# Table of defect formation energy and maximum shift of a host atom for point defects in crystals that contain oxygen

For this part of the report, 17 point defects in crystals that contain oxygen were calculated with SevenNet-0 in SevenNet, and their defect formation energy and maximum shift of a host atom are given in the table.

```json
[
  {"crystal": "BaTiO3", "crystal structure": "P4mm", "defect": "O vacancy (next to 2 Ti), cell of 29 atoms", "defect formation energy (eV)": 5.11, "max. shift of a host atom (Å)": 0.12},
  {"crystal": "HfO2", "crystal structure": "P4_2/nmc", "defect": "Hf vacancy, +2.25% biaxial strain in the (001) plane, cell of 23 atoms", "defect formation energy (eV)": 15.48, "max. shift of a host atom (Å)": 0.42},
  {"crystal": "ScAlIn2O6", "crystal structure": "P-6m2", "defect": "In-on-Al antisite, cell of 40 atoms", "defect formation energy (eV)": 3.64, "max. shift of a host atom (Å)": 0.20},
  {"crystal": "Os3Sn15O14", "crystal structure": "Cm", "defect": "Cu interstitial, cell of 33 atoms", "defect formation energy (eV)": 1.06, "max. shift of a host atom (Å)": 0.26},
  {"crystal": "GeO2", "crystal structure": "Pa-3", "defect": "O interstitial, cell of 25 atoms", "defect formation energy (eV)": 2.65, "max. shift of a host atom (Å)": 0.67},
  {"crystal": "SiGeO4", "crystal structure": "Cmmm", "defect": "O vacancy (next to 2 Ge and 1 Si), cell of 23 atoms", "defect formation energy (eV)": 4.83, "max. shift of a host atom (Å)": 0.18},
  {"crystal": "Al2CuAgO4", "crystal structure": "P-6m2", "defect": "Ag vacancy, cell of 31 atoms", "defect formation energy (eV)": 0.27, "max. shift of a host atom (Å)": 0.05},
  {"crystal": "ZrO2", "crystal structure": "P2_1/c", "defect": "Zr vacancy, cell of 23 atoms", "defect formation energy (eV)": 5.61, "max. shift of a host atom (Å)": 0.51},
  {"crystal": "Ca4Sb2O", "crystal structure": "I4/mmm", "defect": "Ca vacancy (10-fold site), cell of 34 atoms", "defect formation energy (eV)": 2.28, "max. shift of a host atom (Å)": 0.31},
  {"crystal": "K3Ta2NbO9", "crystal structure": "P4/mmm", "defect": "Nb-on-Ta antisite, cell of 30 atoms", "defect formation energy (eV)": 1.15, "max. shift of a host atom (Å)": 0.07},
  {"crystal": "CaHfO2F2", "crystal structure": "R3m", "defect": "Hf interstitial, cell of 25 atoms", "defect formation energy (eV)": 6.93, "max. shift of a host atom (Å)": 0.73},
  {"crystal": "Zr3GeO8", "crystal structure": "I-42m", "defect": "Zr vacancy (4-fold site), cell of 23 atoms", "defect formation energy (eV)": 15.79, "max. shift of a host atom (Å)": 0.35},
  {"crystal": "LuScSi2O7", "crystal structure": "C2", "defect": "F interstitial, cell of 34 atoms", "defect formation energy (eV)": -0.98, "max. shift of a host atom (Å)": 0.64},
  {"crystal": "BaZr2PbO6", "crystal structure": "Amm2", "defect": "O vacancy (6-fold site), cell of 29 atoms", "defect formation energy (eV)": 5.47, "max. shift of a host atom (Å)": 0.57},
  {"crystal": "Sc2CO", "crystal structure": "R-3m", "defect": "Sc vacancy, cell of 27 atoms", "defect formation energy (eV)": 4.67, "max. shift of a host atom (Å)": 0.24},
  {"crystal": "LaBi2IO4", "crystal structure": "P4/mmm", "defect": "Xe interstitial, cell of 33 atoms", "defect formation energy (eV)": 4.67, "max. shift of a host atom (Å)": 2.35},
  {"crystal": "AlGa3O6", "crystal structure": "Cm", "defect": "O interstitial, cell of 31 atoms", "defect formation energy (eV)": 2.10, "max. shift of a host atom (Å)": 0.72}
]
```

The Zr vacancy in Zr3GeO8 had the highest defect formation energy of all the crystals, 15.79 eV, whereas the defect formation energy of the F interstitial in LuScSi2O7 was the lowest, -0.98 eV. Within this set of crystals, maximum shift of a host atom and defect formation energy showed no clear connection. For the 3 crystals that contain zirconium, the mean defect formation energy came to 8.96 eV, compared with 3.85 eV for all the others.

The defects were neutral, and their energies were taken for atoms exchanged with the pure elements.